Calculated maximum zone-centre phonon frequency without LO shift and mean nearest-neighbour distance for crystals of three elements

For 13 crystals of three elements, maximum zone-centre phonon frequency without LO shift and mean nearest-neighbour distance were calculated with PET-MAD-S 1.6 in UPET, and the table gives the results.

| crystal | structure | max. phonon at Γ, no LO shift (cm⁻¹) | mean nearest-neighbour distance (Å) |
|---|---|---|---|
| Ru3WN4 | P-3m1 | 539 | 2.087 |
| ZnSn5Se6 | R3 | 164 | 2.690 |
| ScGa2Au | Heusler | 212 | 2.818 |
| Ta8CN7 | Pm | 722 | 2.009 |
| Cu2GeO3 | Imm2 | 720 | 1.824 |
| TaSbO5 | Pmma | 985 | 1.934 |
| Nb2AlC | P6_3/mmc | 615 | 2.354 |
| WSiC2 | Pm | 903 | 1.910 |
| In3P2N | P3m1 | 516 | 2.355 |
| Hf2GaC | R-3m | 595 | 2.431 |
| KNbO3 | R3m | 568 | 2.059 |
| NaCuS | P4/nmm | 261 | 2.567 |
| Sr2NF | R-3m | 428 | 2.622 |

As a rule, though not in every case, the crystals with a higher maximum zone-centre phonon frequency without LO shift have a smaller mean nearest-neighbour distance. An exception is TaSbO5. Its maximum zone-centre phonon frequency without LO shift, 985 cm⁻¹, is higher than that of Cu2GeO3, 720 cm⁻¹, but its mean nearest-neighbour distance, 1.934 Å, is larger than the 1.824 Å of Cu2GeO3. Split by whether they contain oxygen, the crystals give mean maximum zone-centre phonon frequencies without LO shift of 758 cm⁻¹ for the 3 that do and 496 cm⁻¹ for the others.